## Single layers and their calculated density of states near the Fermi level, work function and mean nearest-neighbour distance

The table below lists the density of states near the Fermi level, work function and mean nearest-neighbour distance of 6 single layers, all calculated with PBE in VASP 6.6.1.

| crystal | DOS within 0.2 eV of the Fermi level (states/eV per atom) | work function (eV) | mean nearest-neighbour distance (Å) |
|---|---|---|---|
| WSnS4 | 0.33 | 5.878 | 2.4543 |
| CuS | 1.09 | 5.775 | 2.3019 |
| AgHgI2 | 0.31 | 5.046 | 2.8499 |
| NbSnTe4 | 0.35 | 5.008 | 2.8428 |
| MnS | 0.62 | 4.839 | 2.2444 |
| NbFeSe4 | 0.28 | 4.780 | 2.4546 |

Of the crystals listed, AgHgI2 has the largest mean nearest-neighbour distance, 2.8499 Å, and MnS the smallest, 2.2444 Å. As a rule, though not always, a crystal with a larger mean nearest-neighbour distance has a lower density of states near the Fermi level. An exception is found in CuS and MnS, where the crystal with the larger mean nearest-neighbour distance, CuS (2.3019 Å against 2.2444 Å), has the higher density of states near the Fermi level, 1.09 states/eV per atom against 0.62 states/eV per atom.